Computed density of states near the Fermi level and net spin moment per atom of films with (100) faces that contain iron

PBE calculations in VASP 6.6.1 gave the density of states near the Fermi level and net spin moment per atom listed here for 11 films with (100) faces that contain iron.

| crystal | crystal structure | film | DOS within 0.2 eV of the Fermi level (states/eV per atom) | net moment per atom (μB) |
|---|---|---|---|---|
| CsFeMoP2(100) | I-4m2 | 7.9 Å | 0.59 | 0.557 |
| LiFeAs(100) | – | 8 Å, Li at the surface | 0.63 | 0.545 |
| SrFe2As2(100) | I4/mmm | 7.9 Å | 0.77 | 0.708 |
| Fe7Ru2C3(100) | – | 8 Å, Ru at the surface | 0.92 | 1.279 |
| MnFeNi2(100) | I-4m2 | 7.1 Å | 0.99 | 1.950 |
| Fe7Co2C3(100) | – | 8 Å, Co at the surface | 0.90 | 1.397 |
| FeCoNi(100) | Imm2 | 5.0 Å | 1.24 | 1.786 |
| FeRh2Sb(100) | I4/mmm | 4.0 Å | 1.17 | 0.909 |
| MnFe6(100) | C2/m | 13.3 Å | 1.06 | 2.168 |
| Fe2CoNi2(100) | – | 7 Å, Co at the surface | 1.08 | 1.692 |
| FeCo(100) | Cmmm | 5.6 Å | 1.12 | 2.343 |

A tendency showed between density of states near the Fermi level and net spin moment per atom: the two mostly rose together. Against this tendency, FeRh2Sb(100) had a higher density of states near the Fermi level than MnFeNi2(100) (1.17 states/eV per atom and 0.99 states/eV per atom) but a smaller net spin moment per atom (0.909 μB and 1.950 μB). A further case was recorded for FeCoNi(100) and MnFe6(100). Of the two, FeCoNi(100) had the higher density of states near the Fermi level, at 1.24 states/eV per atom against 1.06 states/eV per atom. Its net spin moment per atom, however, was smaller: 1.786 μB for FeCoNi(100) against 2.168 μB for MnFe6(100). In net spin moment per atom, the table spanned 0.545 μB (LiFeAs(100)) to 2.343 μB (FeCo(100)).